## Computed density of states near the Fermi level, work function, surface energy and band gap for a set of films that contain phosphorus

Listed below are 11 films that contain phosphorus with their density of states near the Fermi level, work function, surface energy and band gap, calculated in the unnamed plane-wave code at the r2SCAN level.

```
crystal	crystal structure	film	DOS within 0.2 eV of the Fermi level (states/eV per atom)	work function (eV)	surface energy (J/m²)	band gap (eV)
LaNiBP(100)	P4/nmm	10.1 Å	0.39	3.35	1.2	0.00
ThAgPO(100)	P4/nmm	5.9 Å	0.19	3.43	1.6	0.00
SrPdP(11-20)	P6_3/mmc	10.2 Å	0.68	3.60	1.1	0.00
YP(001)	rock salt	11.2 Å	0.04	3.91	0.8	0.00
ThNi2P2(100)	P4/nmm	10.2 Å	0.50	3.99	1.3	0.00
Hf4BiAsP2(11-20)	P-6m2	5.6 Å	0.33	4.07	1.6	0.00
Sc2BiP(11-20)	P6_3/mmc	9.4 Å	0.53	4.16	1.2	0.00
TaAsP(010)	C2/m	8.3 Å	0.34	4.70	1.9	0.00
NbNi4P2(001)	P4_2/mnm	3.5 Å	0.79	4.73	2.1	0.00
GaInP2(11-20)	R-3m	5.6 Å	0.66	4.84	0.8	0.00
CuPSe(001)	Pnma	8.0 Å	0.55	5.18	1.1	0.00
```

The surface energy and the density of states near the Fermi level appear unrelated in these data.